## Calculated electron affinity, band gap and ionisation energy for films with (10-10) faces

For 10 films with (10-10) faces, the table gives the electron affinity, band gap and ionisation energy as calculated in VASP at the HSE06 level. All structures had been relaxed beforehand with r2SCAN.

| crystal | crystal structure | film | electron affinity (eV) | band gap (eV) | ionisation energy (eV) |
|---|---|---|---|---|---|
| InN(10-10) | wurtzite | 9.2 Å | 4.7 | 1.00 | 5.658 |
| BN(10-10) | wurtzite | 6.6 Å | 0.9 | 5.56 | 6.482 |
| MgTe(10-10) | NiAs type | 18.1 Å | 4.3 | 1.80 | 6.095 |
| Al5GaN6(10-10) | P31m | 9.4 Å | 2.5 | 4.10 | 6.625 |
| ScAl2GaO6(10-10) | P-3m1 | 8.2 Å | 3.2 | 4.07 | 7.218 |
| AlAs(10-10) | wurtzite | 6.9 Å | 3.5 | 2.31 | 5.855 |
| AlInCu2O4(10-10) | P-3m1 | 13.3 Å | 4.0 | 1.65 | 5.630 |
| GaSb(10-10) | wurtzite | 14.9 Å | 3.8 | 1.03 | 4.800 |
| InSb(10-10) | wurtzite | 15.9 Å | 3.9 | 0.95 | 4.862 |
| HgTe(10-10) | wurtzite | 15.9 Å | 4.5 | 0.74 | 5.284 |

The electron affinity and the band gap tend to move in opposite directions: a larger electron affinity usually comes with a smaller band gap. The tendency does not hold for MgTe(10-10) and GaSb(10-10). Although MgTe(10-10) has a larger electron affinity (4.3 eV against 3.8 eV), its band gap of 1.80 eV is larger than the 1.03 eV of GaSb(10-10). The band gap is largest for BN(10-10), at 5.56 eV, and smallest for HgTe(10-10), at 0.74 eV.